Crystals of space group Pm, calculated density and mean nearest-neighbour distance

For 9 crystals of space group Pm, density and mean nearest-neighbour distance were calculated with rVV10 using the unnamed code. The results are tabulated below. Mean atomic masses follow from the chemical formulas and are not results of the calculations.

| crystal | mean atomic mass (u) | density (g/cm³) | mean nearest-neighbour distance (Å) |
|---|---|---|---|
| ZrW3Te8 | 138.63 | 8.41 | 2.81 |
| HfMo3Te8 | 123.93 | 7.58 | 2.80 |
| Ta2Mo2Te7Se | 127.16 | 7.97 | 2.77 |
| ZrPtSb2Br2 | 114.94 | 7.01 | 2.70 |
| PtMo3Te4Se4 | 109.10 | 7.45 | 2.64 |
| WMoSeS3 | 75.82 | 6.55 | 2.46 |
| HfTiIr2Si4 | 90.39 | 9.89 | 2.44 |
| MgGeSn2O4 | 49.79 | 4.72 | 2.07 |
| WMoO6 | 46.97 | 6.06 | 1.79 |

A higher density generally goes with a higher mean atomic mass in this set. An exception: the density of HfTiIr2Si4 is higher than that of HfMo3Te8 (9.89 g/cm³ against 7.58 g/cm³), whereas its mean atomic mass is lower (90.39 u against 123.93 u). HfMo3Te8 has heavier atoms than HfTiIr2Si4, yet its volume per atom of 27.2 Å³, against 15.2 Å³, outweighs this and makes it the less dense crystal. Of the crystals listed, HfTiIr2Si4 has the highest density (9.89 g/cm³) and MgGeSn2O4 the lowest density (4.72 g/cm³).